Let us work through a set of 11 crystals of space group I2_12_12_1 that contain phosphorus. Their lattice parameter a and lattice parameter b were calculated with UPET at the PET-OMat-S level and are listed below.

```
crystal     a (Å)  b (Å)
MgSnSbP     6.127  6.341
MgSnBiP     6.040  6.423
MgSnAsP     6.002  6.076
AlIn3P4     5.835  5.843
MgSiAsP     5.811  5.898
ZnGeSbP     5.771  5.874
Al3InAs2P2  5.724  5.724
AlGa3As2P2  5.624  5.624
AlGaAsP     5.616  5.625
AlGaPN      4.989  5.030
AlBPN       4.170  4.692
```

Now compare lattice parameter a with lattice parameter b. On the whole, the crystals with a larger lattice parameter a are also the ones whose lattice parameter b is larger. An exception appears with MgSnSbP and MgSnBiP. Although MgSnSbP has the larger lattice parameter a (6.127 Å against 6.040 Å), its lattice parameter b of 6.341 Å is smaller than the 6.423 Å of MgSnBiP.

Reading down the lattice parameter b column, MgSnBiP has the largest value at 6.423 Å, and AlBPN has the smallest at 4.692 Å. Splitting the table helps here. The 3 crystals that contain tin average 6.280 Å in lattice parameter b, while the rest average 5.539 Å.